## Lattice parameter b and lattice parameter a for a set of crystals of space group Pm that contain phosphorus

Below are the lattice parameter b and lattice parameter a of 8 crystals of space group Pm that contain phosphorus. The values are results of SCAN calculations carried out with VASP 6.6.1.

| crystal | b (Å) | a (Å) |
|---|---|---|
| Al2GaIn5Sb2P6 | 4.149 | 7.19 |
| GaIn3P4 | 4.071 | 6.70 |
| AlGaIn2P4 | 3.985 | 6.57 |
| Al3GaP4 | 3.860 | 6.34 |
| Al4SbAs2P | 4.060 | 7.04 |
| AlGaIn2As2P2 | 4.050 | 6.67 |
| Al2GaInP4 | 3.928 | 6.46 |
| GaIn3As3P | 4.192 | 6.88 |

The lattice parameter a is largest for Al2GaIn5Sb2P6 (7.19 Å) and smallest for Al3GaP4 (6.34 Å). There is a tendency for the lattice parameter a to be larger in crystals whose lattice parameter b is larger. The trend is broken by GaIn3P4 and Al4SbAs2P. With 4.071 Å, GaIn3P4 has a larger lattice parameter b than Al4SbAs2P with 4.060 Å, but the lattice parameter a of GaIn3P4 (6.70 Å) is smaller than that of Al4SbAs2P (7.04 Å). These results do not indicate whether every listed crystal can be made. Some of the crystals exist only on paper.